Crystals that contain zirconium compared by volumes per atom

Using VASP 6.6.1 with LDA, volumes per atom were calculated for 11 crystals that contain zirconium. The table gives the results. Mean atomic masses come from the formulas, not from the calculations.

```
crystal           mean atomic mass (u)  volume per atom (Å³)
ZrH2 (fluorite)                   31.1                  8.87
ZrH2 (P6/mmm)                     31.1                  8.27
Zr3SiO8 (P-43m)                   35.8                 10.25
ZrH (I-4m2)                       46.1                 12.76
ZrB (P4/mmm)                      51.0                 16.19
ZrBrN (Pmmn)                      61.7                 20.45
ScZr (WC type)                    68.1                 22.03
ZrCu5 (F-43m)                     68.2                 12.65
ZrRu (CsCl type)                  96.1                 16.55
ZrCd (P4/nmm)                    101.8                 20.46
ZrSn2 (Fddd)                     109.5                 21.66
```

Of all entries, ScZr has the largest volume per atom (22.03 Å³) and ZrH2 (P6/mmm) the smallest (8.27 Å³). Crystals with a larger volume per atom mostly have a higher mean atomic mass as well, though not in every case. ZrB and ZrCu5 go against this: ZrB has the larger volume per atom (16.19 Å³ against 12.65 Å³), yet its mean atomic mass is lower, 51.0 u against 68.2 u. Likewise for ScZr against ZrRu: the volume per atom of ScZr is larger, 22.03 Å³ against 16.55 Å³, yet its mean atomic mass is lower, 68.1 u against 96.1 u. Similar volume per atom, different mean atomic mass: ScZr has 22.03 Å³ and 68.1 u, ZrSn2 has 21.66 Å³ and 109.5 u. Splitting the table, the 3 crystals that contain hydrogen give a mean volume per atom of 9.97 Å³, and the remaining ones 17.53 Å³.